### Values of distance to the site's neighbours and change in volume per atom obtained for point defects in crystals that contain sulfur

Calculations with rev-vdW-DF2 in VASP gave the distance to the site's neighbours and change in volume per atom of 12 point defects in crystals that contain sulfur, which are collected in the table below.

```
crystal,crystal structure,defect,mean distance to neighbours (Å),change in volume (%)
CrMoSe2S2,P3m1,25% P,2.405,-2.57
W3MoS8,Pmm2,12.5% P,2.426,-0.97
CrWSe2S2,P3m1,"As-doped, cell of 24 atoms",2.445,-0.10
Ge4TeSeS2,Pm,12.5% P,2.447,-0.45
W4Te2Se3S3,P3m1,"Cl-doped, cell of 36 atoms",2.486,-1.22
Pt4Se7S,Pm,14.3% As,2.527,-2.08
HfSnS4,P3m1,"Zr-doped, cell of 24 atoms",2.570,0.24
SnSeS,P3m1,16.7% As,2.747,-0.33
ZrTiSeS3,P3m1,"I-doped, cell of 24 atoms",2.841,2.61
GeS,Pnma,"12.5% Br, +1.2% biaxial strain in the (100) plane",2.863,2.39
W2Mo2Te3S5,P3m1,"Bi-doped, cell of 36 atoms",2.928,0.07
Cd3SeS2,P-3m1,25% Bi,3.165,6.81
```

- Crystals with a larger distance to the site's neighbours tended to have a larger change in volume per atom as well.
- This tendency did not hold for Pt4Se7S with 14.3% As and As-doped CrWSe2S2. Although Pt4Se7S with 14.3% As had the larger distance to the site's neighbours (2.527 Å against 2.445 Å), its change in volume per atom of −2.08 % was smaller than the −0.10 % of As-doped CrWSe2S2.
- The largest change in volume per atom in the table was that of Cd3SeS2 with 25% Bi (6.81 %), and the smallest was that of CrMoSe2S2 with 25% P (−2.57 %).